# Density and formation energy in a set of crystals that contain aluminium

This table presents the density and formation energy of 9 crystals that contain aluminium. The values were computed with PBE+D3(BJ) using VASP. The mean atomic mass is obtained from the formula, not from the computational results.

| crystal | structure | density (g/cm³) | mean atomic mass (u) | formation energy (eV/atom) |
|---|---|---|---|---|
| AlPO4 | I-42m | 2.768 | 20 | -2.347 |
| Al3B5P4N4 | Cm | 2.799 | 20 | -0.370 |
| AlP5N6 | P-6m2 | 2.894 | 22 | 0.300 |
| Al2GaB3N6 | Cm | 3.738 | 20 | -0.803 |
| AlAgNCl | R3m | 3.950 | 46 | 0.180 |
| AlIn2N3 | P-6m2 | 4.566 | 50 | 0.230 |
| AlB5Sb6 | P-6m2 | 5.284 | 68 | 0.970 |
| AlBiO3 | P4mm | 7.988 | 57 | -2.184 |
| AlGaAu | half-Heusler | 8.903 | 98 | -0.292 |

At the upper end of the range of densities stands AlGaAu with 8.903 g/cm³, and at the lower end AlPO4 with 2.768 g/cm³. As a rule, those crystals whose mean atomic mass is higher also have a density that is higher. An exception is AlP5N6 compared with Al2GaB3N6. Its mean atomic mass is higher: 22 u versus 20 u. Its density is lower: 2.894 g/cm³ versus 3.738 g/cm³. Although its atoms are heavier, AlP5N6 is the less dense of the two because they take up more room, with a volume per atom of 12.7 Å³ against 8.9 Å³ for Al2GaB3N6. A mean density of 2.820 g/cm³ is found for the 3 entries that contain phosphorus, against 5.738 g/cm³ for the rest of the table.